**A table of mean nearest-neighbour distance, density and Poisson's ratio for crystals that contain germanium**

The table lists the mean nearest-neighbour distance, density and Poisson's ratio of 12 crystals that contain germanium, all calculated with MACE-MPA-0 in MACE.

| crystal | structure | mean nearest-neighbour distance (Å) | density (g/cm³) | Poisson's ratio |
|---|---|---|---|---|
| Ge2Sn5C3 | R3m | 2.22 | 6.07 | 0.409 |
| Mo3SiGe5 | C2 | 2.64 | 8.30 | 0.251 |
| ZrHfGe2O8 | P422 | 1.88 | 7.11 | 0.349 |
| SiGe2SnO8 | C2/m | 1.86 | 5.86 | 0.252 |
| SiGeS4 | P2_1 | 2.17 | 2.53 | 0.261 |
| NiPdIr2Si3Ge | Pm | 2.40 | 10.19 | 0.315 |
| ZrFe6Si3Ge3 | P3m1 | 2.45 | 7.13 | 0.250 |
| TiGeN2O | Cc | 1.82 | 3.44 | 0.269 |
| MgGeN2 | I-42d | 1.95 | 4.27 | 0.271 |
| Ge4Se3S | Pm-3m | 2.81 | 5.24 | 0.275 |
| Si6GeSn2C3 | Cm | 2.07 | 4.11 | 0.323 |
| PtRu3Si3Ge | Pm | 2.45 | 9.43 | 0.288 |

At 0.409, the Poisson's ratio of Ge2Sn5C3 is the highest in the table. At the other end stands ZrFe6Si3Ge3, whose Poisson's ratio of 0.250 is the lowest. For these crystals, there is no evident connection between the mean nearest-neighbour distance and the Poisson's ratio. The 3 crystals that contain tin have a mean Poisson's ratio of 0.328, against 0.281 for the others. ZrHfGe2O8 and SiGe2SnO8 have nearly the same mean nearest-neighbour distance, 1.88 Å and 1.86 Å, but clearly different Poisson's ratios, 0.349 and 0.252.